This table contains 11 crystals of space group P3m1 that contain nitrogen together with their Poisson's ratio and elastic constant C11, each calculated with SevenNet-l3i5 as implemented in SevenNet 0.13.0. These results do not show that every listed crystal can be prepared. Some of the structures are hypothetical.

| crystal | Poisson's ratio | C11 (GPa) |
|---|---|---|
| YScAlN3 | 0.28 | 302 |
| YScInN3 | 0.29 | 320 |
| MgSnN2 | 0.29 | 190 |
| TiV4CN4 | 0.30 | 537 |
| Ta2VCN2 | 0.31 | 475 |
| HfTi4NbN6 | 0.31 | 424 |
| In3AsPN | 0.31 | 93 |
| AlIn3N4 | 0.32 | 221 |
| YScGaN3 | 0.32 | 306 |
| TiMo3CN3 | 0.34 | 452 |
| ScInN2 | 0.34 | 195 |

The elastic constant C11 ranges from 93 GPa for In3AsPN to 537 GPa for TiV4CN4. The elastic constant C11 and the Poisson's ratio show no systematic relation here.